The table gives ionisation energy and mean nearest-neighbour distance for 7 films with (010) faces, calculated with LDA in VASP.

```
crystal,crystal structure,film,ionisation energy (eV),mean nearest-neighbour distance (Å)
TiO2(010),Pbcn,8.1 Å,7.47,1.829
Sb4Te3S3(010),C2/m,8.2 Å,5.07,2.575
MgZn2TeS2(010),–,"12 Å, Te at the surface",4.71,2.342
MgZnO2(010),Cm,4.9 Å,5.88,1.883
AlIn2Sb2As(010),Imm2,6.6 Å,4.97,2.643
CeRhAs(010),Pnma,8.6 Å,4.01,2.519
Si2GeN4(010),P2_1/m,5.9 Å,6.42,1.682
```

A larger mean nearest-neighbour distance tends to go with a lower ionisation energy, though not in every case. One exception: Sb4Te3S3(010) has a larger mean nearest-neighbour distance than MgZn2TeS2(010), 2.575 Å against 2.342 Å, but a higher ionisation energy, 5.07 eV against 4.71 eV. A further exception is AlIn2Sb2As(010) against CeRhAs(010). Its mean nearest-neighbour distance is larger, 2.643 Å to 2.519 Å, but its ionisation energy, 4.97 eV, is higher than the 4.01 eV of CeRhAs(010). AlIn2Sb2As(010) has the largest mean nearest-neighbour distance in the table, at 2.643 Å, and Si2GeN4(010) the smallest, at 1.682 Å.